Listed below are 8 crystals of space group P3m1 together with their band gaps, as calculated with HSE06 in the unnamed code. The crystal structures had been relaxed beforehand with PBE. Unlike the other columns, the mean atomic mass is not calculated but read off from the formula.

```
crystal     band gap (eV)  mean atomic mass (u)
SrCeO3                3.5                    55
B2PN                  1.2                    17
ZnHgSeS               1.1                    94
ZnSn2Te2Se            0.5                   106
B2AsN                 0.3                    28
Hg3SeS2               0.0                   124
Zr2NbAl3N6            0.0                    37
B2SbN                 0.0                    39
```

A clear group trend appears in B2PN 1.2 eV, B2AsN 0.3 eV, B2SbN 0.0 eV, where the band gap decreases step by step as one element moves down its group. No clear connection between the mean atomic mass and the band gap emerges from these data.